Computed values of density of states near the Fermi level and mean nearest-neighbour distance for films with (010) faces

For 9 films with (010) faces, the density of states near the Fermi level and mean nearest-neighbour distance were obtained from LDA calculations carried out with CP2K, and the results are collected in the following table.

| crystal | crystal structure | film | DOS within 0.2 eV of the Fermi level (states/eV per atom) | mean nearest-neighbour distance (Å) |
|---|---|---|---|---|
| Si2Ge2SnC(010) | Imm2 | 3.8 Å | 0.3 | 2.250 |
| Al3Ni(010) | C2/m | 8.3 Å | 0.4 | 2.490 |
| TiGe2(010) | Fddd | 8.5 Å | 0.5 | 2.549 |
| TiSi(010) | Cmmm | 4.1 Å | 0.6 | 2.590 |
| TiSi2(010) | Fddd | 6.2 Å | 0.6 | 2.486 |
| VCrAs2(010) | Pmc2_1 | 18.5 Å | 0.7 | 2.353 |
| TiMo2S4(010) | C2/m | 6.3 Å | 0.8 | 2.324 |
| ZrTe(010) | Pnma | 3.7 Å | 1.1 | 2.859 |
| VNi2(010) | Immm | 8.8 Å | 1.2 | 2.435 |

Of all the entries, ZrTe(010) shows the largest mean nearest-neighbour distance (2.859 Å) and Si2Ge2SnC(010) the smallest (2.250 Å). No clear relation between the density of states near the Fermi level and the mean nearest-neighbour distance appears in this table.